For 20 crystals of space group C2/m, we calculate the densities of states near the Fermi level with PBE, running the calculations in FLEUR MaX-R8.1, and collect the results in the table below. The structures come from an earlier relaxation with PBEsol. The mean atomic mass is simple arithmetic on the formula, not an output of the calculations.

```
crystal	mean atomic mass (u)	DOS within 0.2 eV of the Fermi level (states/eV per atom)
Au4Pd	179	0.323
InPt4Sb	169	0.393
In2Ag2Au3Sb3	140	0.370
SiSnPb	118	0.395
Au4PBrO4	96	0.584
HfTa4C5	96	0.269
Ni3Sn2Sb2	94	0.424
TiMo6	89	0.608
MgCd2	83	0.281
Cu3Ru	73	0.534
Co2Cu2Ag	71	0.937
Ni3Se4	70	0.543
Co6Pd	66	1.028
Fe6Ru	62	0.975
MnFeCo2Ni4	58	1.010
Li2ScAg2	55	0.453
Sr2RuSnO6	49	0.495
Al6In	40	0.397
FeCuB8	21	0.210
Al2CuB6	20	0.183
```

This set of crystals reveals no clear connection between the mean atomic mass and the density of states near the Fermi level.